Each row holds one of 13 crystals with the zinc-blende structure, with its transverse speed of sound, lattice parameter a and Poisson's ratio as calculated by PET-MAD-S 1.6 in UPET.

| crystal | transverse speed of sound (km/s) | a (Å) | Poisson's ratio |
|---|---|---|---|
| InAs | 2.06 | 6.1028 | 0.314 |
| GeSn | 1.94 | 6.1501 | 0.318 |
| MgS | 3.17 | 5.6629 | 0.340 |
| YN | 2.86 | 5.2646 | 0.347 |
| ScN | 3.72 | 4.8678 | 0.345 |
| TiC | 3.40 | 4.7164 | 0.376 |
| CuBr | 1.45 | 5.6476 | 0.402 |
| AlP | 4.51 | 5.4758 | 0.250 |
| MgO | 4.24 | 4.5666 | 0.319 |
| CuCl | 1.52 | 5.3485 | 0.423 |
| GaN | 4.24 | 4.4978 | 0.257 |
| SiGe | 3.48 | 5.5537 | 0.247 |
| HgSe | 1.27 | 6.2016 | 0.374 |

The transverse speed of sound ranges from 1.27 km/s for HgSe to 4.51 km/s for AlP. As a rule, though not without exceptions, the transverse speed of sound is lower where the lattice parameter a is larger.

Compare MgS with CuCl: MgS has a larger lattice parameter a (5.6629 Å against 5.3485 Å), and still its transverse speed of sound is higher (3.17 km/s against 1.52 km/s). The lattice parameter a hardly separates MgS (5.6629 Å) from CuBr (5.6476 Å), yet their transverse speeds of sound differ clearly, at 3.17 km/s and 1.45 km/s.